Computed formation energy, bulk modulus and maximum zone-centre phonon frequency without LO shift across crystals that contain niobium

All values below come from MACE-MPA-0 calculations in MACE and give the formation energy, bulk modulus and maximum zone-centre phonon frequency without LO shift of 19 crystals that contain niobium.

```
crystal	formation energy (eV/atom)	bulk modulus (GPa)	max. phonon at Γ, no LO shift (cm⁻¹)
NbGaGeC (P3m1)	0.219	68.5	439.3
TiNbCu4 (F-43m)	0.045	145.5	297.1
Ti2NbSiC4 (P3m1)	-0.070	153.4	562.0
Nb6GaIn (Pm-3)	-0.094	115.8	121.2
Nb3Al (R-3m)	-0.148	176.0	259.5
Ta3Nb3Si2 (R32)	-0.368	224.6	268.3
NbW3Si8 (C2/m)	-0.393	274.2	398.2
TaNb3C4 (P-6m2)	-0.435	307.0	510.7
HfTa4NbC2N4 (P3m1)	-0.810	312.1	485.3
Nb2AsP (Cc)	-0.815	196.8	292.6
TiNbWN3 (Pm)	-0.972	347.2	528.3
ZrNbN2 (P4/mmm)	-1.341	291.7	424.6
Hf5NbN6 (C2/m)	-1.691	278.1	499.1
La3Y3TaNbS14 (P1)	-1.693	54.5	421.7
Mg2NbGeO6 (R3)	-2.444	134.5	618.9
TaNbO4 (Pmn2_1)	-2.688	214.7	624.0
SrCaNb2O6 (Fm-3m)	-2.857	181.5	728.4
Ba2SrNb3O9 (P-3m1)	-2.911	160.1	574.8
Hf3NbO8 (Cmmm)	-3.369	265.8	655.6
```

As a rule, where the maximum zone-centre phonon frequency without LO shift is higher, the formation energy is lower. Not every pair follows the rule. The maximum zone-centre phonon frequency without LO shift of Ti2NbSiC4 is higher than that of Nb2AsP, 562.0 cm⁻¹ against 292.6 cm⁻¹, yet its formation energy, -0.070 eV/atom, is higher than that of Nb2AsP, -0.815 eV/atom. Another case: NbGaGeC shows a higher maximum zone-centre phonon frequency without LO shift than Ta3Nb3Si2 does (439.3 cm⁻¹ and 268.3 cm⁻¹), and still its formation energy, at 0.219 eV/atom, is higher than the -0.368 eV/atom of Ta3Nb3Si2. Of all entries, SrCaNb2O6 has the highest maximum zone-centre phonon frequency without LO shift, 728.4 cm⁻¹, and Nb6GaIn the lowest, 121.2 cm⁻¹.